## Mean nearest-neighbour distances of crystals that contain titanium

Calculations with r2SCAN in VASP 6.6.1 give the mean nearest-neighbour distances of the 18 crystals that contain titanium listed here. Unlike the other columns, the mean atomic mass is not calculated but taken from the formula of each crystal.

\begin{tabular}{lrr}
\hline
crystal & mean atomic mass (u) & mean nearest-neighbour distance (Å) \\
\hline
TiMo4 (R-3m) & 86.33 & 2.67 \\
TiSnPb2O6 (P4mm) & 67.70 & 2.08 \\
HfTiTaNbN4 (P2) & 69.53 & 2.16 \\
Ti5Ga4 (P6\_3/mcm) & 57.58 & 2.64 \\
Zr2Hf3TiN6 (C2/m) & 70.82 & 2.22 \\
Ti2Ni2PtSi (P2\_1/m) & 72.71 & 2.42 \\
Ti5NbC3 (P31m) & 40.92 & 2.12 \\
LaTi2AlO6 (Pmn2\_1) & 35.76 & 1.91 \\
Ti5C2N3 (R-3m) & 30.54 & 2.13 \\
ZrTiSi2O8 (P321) & 26.94 & 1.71 \\
BaSrTi2O6 (Cm) & 41.67 & 2.07 \\
TiNbC (R3m) & 50.93 & 2.13 \\
TiRh (CsCl type) & 75.39 & 2.68 \\
Hf3TiO8 (P-4m2) & 59.28 & 2.01 \\
TiV3W8 (P-4m2) & 139.28 & 2.75 \\
HfTi2NbSi8 (Pm) & 49.32 & 2.51 \\
Hf3TiAl2C2 (P-3m1) & 82.67 & 2.40 \\
KScTi2O6 (P4/mmm) & 27.58 & 2.06 \\
\hline
\end{tabular}

As a rule, the crystals with the higher mean atomic mass are also those whose mean nearest-neighbour distance is larger. One counterexample is Hf3TiO8, whose mean atomic mass of 59.28 u is higher than that of Ti5C2N3 (30.54 u), although its mean nearest-neighbour distance, 2.01 Å, is smaller than the 2.13 Å of Ti5C2N3. The largest mean nearest-neighbour distance in the table belongs to TiV3W8 (2.75 Å), the smallest to ZrTiSi2O8 (1.71 Å).